# Crystals with the spinel structure: maximum atomic spin moments

For 9 crystals with the spinel structure, maximum atomic spin moments were calculated with r2SCAN, using VASP 6.6.1. The results are tabulated below. All structures were relaxed with PBE+U before these calculations. Atomic masses were taken from the formulas. They are not calculation output.

```
crystal	mean atomic mass (u)	max. spin moment of an atom (μB)
CoNi2O4	34.3	0.0
GaNi2O4	35.9	1.4
Ti2CoO4	31.2	2.5
Al2CoO4	25.3	2.6
Ga2CoO4	37.5	2.7
In2CoO4	50.4	2.7
Cr2CoO4	32.4	2.9
Cr2CdO4	40.1	2.9
FeNi2O4	33.9	3.9
```

The table gives no clear connection between maximum atomic spin moment and mean atomic mass.